The table below holds calculated values of elastic constant C33 and shear modulus for 16 crystals of space group P3m1 that contain carbon. All of them come from PET-OMat-S runs in UPET.

| crystal | C33 (GPa) | shear modulus (GPa) |
|---|---|---|
| Ta3NbC2 | 435.26 | 107.20 |
| WMoSiC | 462.09 | 139.52 |
| VGaSiC | 216.52 | 19.07 |
| HfMoCN | 672.81 | 178.31 |
| TaVC2 | 249.12 | 59.17 |
| TiCrSiC3 | 275.20 | 62.17 |
| WMoC | 493.75 | 139.28 |
| Si5Ge3PbC3 | 212.23 | 51.23 |
| HfTa2SiC2 | 336.45 | 59.93 |
| Ge2PbC3 | 308.17 | 94.82 |
| Hf3Nb3CN5 | 387.20 | 133.02 |
| Al5Ga5C6N2 | 261.40 | 97.50 |
| SiC2 | 654.73 | 198.84 |
| HfCrWC3 | 411.46 | 161.53 |
| HfTiTa2Nb2C6 | 473.08 | 178.81 |
| TiTa4NbC6 | 487.81 | 177.66 |

The shear modulus ranges from 19.07 GPa for VGaSiC to 198.84 GPa for SiC2. In most pairs of crystals, the one with the higher shear modulus also has the higher elastic constant C33. Al5Ga5C6N2 breaks the pattern relative to HfTa2SiC2. Its shear modulus is higher (97.50 GPa against 59.93 GPa), and still its elastic constant C33 is lower (261.40 GPa against 336.45 GPa). HfCrWC3 and WMoC form one more exception. HfCrWC3 has the higher shear modulus, 161.53 GPa against 139.28 GPa, but the elastic constant C33 of HfCrWC3, at 411.46 GPa, is lower than the 493.75 GPa we find for WMoC. Nearly equal shear moduli, 178.31 GPa for HfMoCN and 177.66 GPa for TiTa4NbC6, come with elastic constants C33 that differ clearly, 672.81 GPa and 487.81 GPa.